Sheets that contain sulfur and their effective hole mass and band gap

Below are 11 sheets that contain sulfur. For each, the effective hole mass and band gap are given. The values come from PBE calculations in CP2K. The atomic positions and cells were relaxed with PBE+D3(BJ) before this step.

```
crystal             form  hole mass (mₑ)  band gap (eV)
Ta2BiPS4O4  single layer             2.6            2.4
W2Se3S          2 layers             1.1            1.3
ZrHf2S6     single layer             0.3            1.2
HfPt2S6         2 layers             2.7            1.0
W2MoTeS5        2 layers             1.2            1.0
Mo2TeSeS2       2 layers             2.0            0.8
W2SeS3          3 layers             0.9            0.7
ZrHf3Se4S4  single layer             0.2            0.7
PtSnSe2S2       3 layers             0.7            0.6
ZrHf3Se7S       2 layers             0.2            0.4
Hf2SnSe3S3      2 layers             0.2            0.4
```

As a rule, the effective hole mass is larger where the band gap is larger. The rule is not strict. Not every pair fits. For ZrHf2S6 the band gap is 1.2 eV and the effective hole mass is 0.3 mₑ. For Mo2TeSeS2 they are 0.8 eV and 2.0 mₑ. The effective hole mass of ZrHf2S6 is smaller, although its band gap is larger. Split the table. The 3 crystals that contain zirconium average 0.2 mₑ in effective hole mass. The others average 1.4 mₑ.